Lattice parameter b and band gap of crystals of space group P2_1/c that contain oxygen

Here we consider 11 crystals of space group P2_1/c that contain oxygen and report their lattice parameter b and band gap, which were calculated at the vdW-DF-cx level with SIESTA.

| crystal | b (Å) | band gap (eV) |
|---|---|---|
| Na2ZnO2 | 6.0203 | 1.603 |
| Li2ZnO2 | 5.7687 | 2.258 |
| ZrO2 | 5.2570 | 3.588 |
| GeSnO4 | 4.9796 | 0.487 |
| ZrGeO4 | 4.9637 | 2.696 |
| TiO2 | 4.8899 | 2.142 |
| ZrHfO4 | 4.8419 | 3.591 |
| SnSiO4 | 4.6019 | 1.559 |
| HfSiO4 | 4.5742 | 3.067 |
| TiSiO4 | 4.4063 | 1.472 |
| SiGeO4 | 4.3515 | 2.429 |

For these crystals, the lattice parameter b and the band gap appear to vary independently of one another. With lattice parameters b of 4.8899 Å and 4.8419 Å, TiO2 and ZrHfO4 are almost alike in this respect, but their band gaps, 2.142 eV and 3.591 eV, are clearly apart. In terms of lattice parameter b, the table spans from SiGeO4, at 4.3515 Å, up to Na2ZnO2, at 6.0203 Å. For the 4 entries that contain silicon, the mean lattice parameter b comes to 4.4835 Å. The other entries average 5.2459 Å.